The defect formation energy, outward shift of the neighbours and maximum shift of a host atom reported here for 9 copper vacancies are calculated values. They were obtained with UPET 0.3.1, using PET-OMat-S.

```
crystal      crystal structure                                                                              defect  defect formation energy (eV)  mean outward shift of neighbours (Å)  max. shift of a host atom (Å)
Sr2ZrCu2Se5               C2/m                                                        Cu vacancy, cell of 29 atoms                          0.39                                 -0.06                          0.131
Ni2Cu                CdI2 type                                                        Cu vacancy, cell of 26 atoms                          1.36                                 -0.03                          0.041
CdCu2SnTe4               I-42m                                                        Cu vacancy, cell of 31 atoms                          0.32                                 -0.10                          0.142
LuCu5                    I-4m2  Cu vacancy (16-fold site), −2% biaxial strain in the (001) plane, cell of 23 atoms                          1.12                                  0.01                          0.042
Al5CuWMo                  Cmmm               Cu vacancy, +1.5% biaxial strain in the (110) plane, cell of 31 atoms                          1.35                                 -0.02                          0.040
CuSe2                     Pnnm                                                        Cu vacancy, cell of 23 atoms                          0.45                                  0.02                          0.062
Cu7AgO4                   P2/m                                          Cu vacancy (site 2 of 4), cell of 23 atoms                          0.55                                 -0.07                          0.117
Al2CuS4                      –                                                 Cu vacancy, sheet, cell of 27 atoms                          0.01                                  0.78                          2.510
Cu5AgSn2                  Pmm2                                          Cu vacancy (site 3 of 3), cell of 31 atoms                          0.10                                 -0.02                          0.329
```

The defect formation energies and maximum shifts of a host atom in the table are broadly anticorrelated: crystals with a higher defect formation energy mostly show a smaller maximum shift of a host atom. An exception to this trend is the Cu vacancy in Ni2Cu: its defect formation energy is higher than that of the Cu vacancy in Al5CuWMo (1.36 eV vs 1.35 eV), yet its maximum shift of a host atom is larger (0.041 Å vs 0.040 Å). The largest maximum shift of a host atom in the table is found for the Cu vacancy in Al2CuS4, at 2.510 Å, and the smallest for the Cu vacancy in Al5CuWMo, at 0.040 Å.

Only neutral defects were considered, with energies referenced to the pure elements as the source and sink of atoms.